Calculations with PBE+U in VASP gave the maximum atomic spin moment and volume per atom of 16 crystals that contain manganese, which are listed in the table. Mean atomic masses were taken from the formulas, not from the calculations.

| crystal | structure | max. spin moment of an atom (μB) | mean atomic mass (u) | volume per atom (Å³) |
|---|---|---|---|---|
| Li6TiMn2F18 | P-3m1 | 2.97 | 20.0 | 10.86 |
| Ca3Mn2O6 | R-3c | 4.53 | 29.6 | 12.13 |
| KVMnO4 | Pnma | 4.61 | 29.9 | 14.52 |
| MgMn7O12 | R-3 | 4.00 | 30.0 | 10.38 |
| ScMn5Fe2O12 | C2/m | 4.61 | 31.2 | 10.52 |
| NaSrMn2F7 | Imma | 4.67 | 32.1 | 14.94 |
| LiMnInF6 | P321 | 4.69 | 32.3 | 13.08 |
| LiMnSn2F11 | C2/m | 4.67 | 33.9 | 14.16 |
| RbMnCoF6 | C2/m | 3.87 | 34.8 | 16.11 |
| LaMnBO5 | P3_1 | 3.01 | 35.6 | 12.49 |
| MnNi3Ge2O8 | Pmc2_1 | 4.62 | 36.0 | 11.43 |
| MnSe2O5 | C2/c | 4.63 | 36.6 | 15.22 |
| MnCu5F8 | R-3m | 4.67 | 37.5 | 13.35 |
| La3YMn2O8 | P4mm | 4.47 | 53.1 | 14.71 |
| Sr3MnOs2O9 | Cmcm | 4.49 | 56.1 | 13.44 |
| KMn2Ag7O6 | C2/m | 3.84 | 62.5 | 15.70 |

The volume per atom and the maximum atomic spin moment showed no clear relation in this table. LiMnInF6 came out with the largest maximum atomic spin moment (4.69 μB), while Li6TiMn2F18 had the smallest (2.97 μB).